Calculated values of the densities are given below for 14 crystals of space group P4/mmm. They were obtained with PET-MAD-S 1.6, using UPET. Unlike the other quantities, the mean atomic mass follows from the formula and is not a calculated result.

```
crystal,density (g/cm³),mean atomic mass (u)
PtRhW6,18.85,175
PdPt,16.54,151
InCuAgAu,11.84,121
TiTaRu2,11.73,108
NaTl,6.99,114
Sr3ZrHf2O9,6.74,57
LaYN2,6.44,64
CsCd4As3,5.98,101
BaSnSO2,5.96,64
CrReO6,5.59,42
LiZn4Bi2P,5.46,90
Sc2PBr,4.47,50
K2PtBr4,4.18,85
MgScNO,3.92,25
```

The mean atomic mass tends to be higher where the density is higher. The tendency does not hold for Sr3ZrHf2O9 and LiZn4Bi2P. Here Sr3ZrHf2O9 has the higher density (6.74 g/cm³, against 5.46 g/cm³ for LiZn4Bi2P), but its mean atomic mass, 57 u, is lower than the 90 u found for LiZn4Bi2P. Despite the heavier atoms of LiZn4Bi2P, its density is lower than that of Sr3ZrHf2O9. This follows wholly from the larger volume per atom of LiZn4Bi2P, which is 27.285 Å³, compared with 14.035 Å³ for Sr3ZrHf2O9. The highest density in the table is found for PtRhW6 (18.85 g/cm³), and the lowest density for MgScNO (3.92 g/cm³). A mean density of 13.19 g/cm³ is obtained for the 3 crystals that contain platinum, as compared with 6.83 g/cm³ for the others.

It should be kept in mind that these calculations say nothing about whether all of the crystals can be made. Some of them exist only on paper.